This report covers 8 crystals that contain chromium. Their net spin moment per atom and band gap on the k-point mesh were obtained from r2SCAN calculations carried out with VASP 6.6.1. We did not relax the structures with the same method. They had been relaxed with PBE+U before these calculations. Gaps under 0.1 eV are given as zero. The mean atomic mass is included for reference and is simply worked out from the formula of each crystal.

| crystal | net moment per atom (μB) | gap on the k-point mesh (eV) | mean atomic mass (u) |
|---|---|---|---|
| SrCrSi2O7 (Cmcm) | 0.000 | 0.5 | 28.0 |
| ZnCrAlO4 (Imma) | 0.000 | 2.9 | 29.8 |
| Ba5Ti4CrO15 (Cmmm) | 0.082 | 0.0 | 46.8 |
| KCr7O12 (R-3) | 0.950 | 0.0 | 29.8 |
| Cr3SbO7 (R3m) | 0.818 | 0.4 | 35.4 |
| MgCr3Ni4O12 (Im-3) | 0.600 | 0.0 | 30.4 |
| Rb2Cr6O13 (C2/m) | 0.571 | 0.0 | 32.9 |
| CrAgPtF6 (P31c) | 0.000 | 1.6 | 52.1 |

There is a tendency in the table: a larger net spin moment per atom mostly comes with a smaller band gap on the k-point mesh. The tendency does not hold for Cr3SbO7 and Ba5Ti4CrO15. The net spin moment per atom of Cr3SbO7 is larger, 0.818 μB compared with 0.082 μB, but its band gap on the k-point mesh, 0.4 eV, is larger than that of Ba5Ti4CrO15, 0.0 eV.